### Fermi velocity and density of states near the Fermi level across crystals of two elements

The table lists Fermi velocity and density of states near the Fermi level for 7 crystals of two elements. We compute every value with PBE, running VASP. The structures we start from come out of an earlier relaxation with r2SCAN, not with the method used here.

| crystal | mean Fermi velocity (×10⁵ m/s) | DOS within 0.2 eV of the Fermi level (states/eV per atom) |
|---|---|---|
| CaAu3 (I4/mmm) | 9.150 | 0.343 |
| NbPd3 (I4/mmm) | 4.493 | 0.483 |
| CaMg3 (Fm-3m) | 6.408 | 0.561 |
| AlMo3 (Immm) | 3.782 | 0.752 |
| LaAu (Cmcm) | 4.278 | 0.758 |
| AlRu3 (Immm) | 3.175 | 0.931 |
| Nb3Al (Immm) | 3.183 | 1.008 |

The density of states near the Fermi level runs from 0.343 states/eV per atom for CaAu3 up to 1.008 states/eV per atom for Nb3Al. When the Fermi velocity goes up, the density of states near the Fermi level mostly goes down. Take CaMg3 and NbPd3. The Fermi velocity of CaMg3 is higher, 6.408 ×10⁵ m/s against 4.493 ×10⁵ m/s, but its density of states near the Fermi level, 0.561 states/eV per atom, is higher than that of NbPd3, 0.483 states/eV per atom. The 3 crystals that contain aluminium have a mean density of states near the Fermi level of 0.897 states/eV per atom, and the others have one of 0.536 states/eV per atom.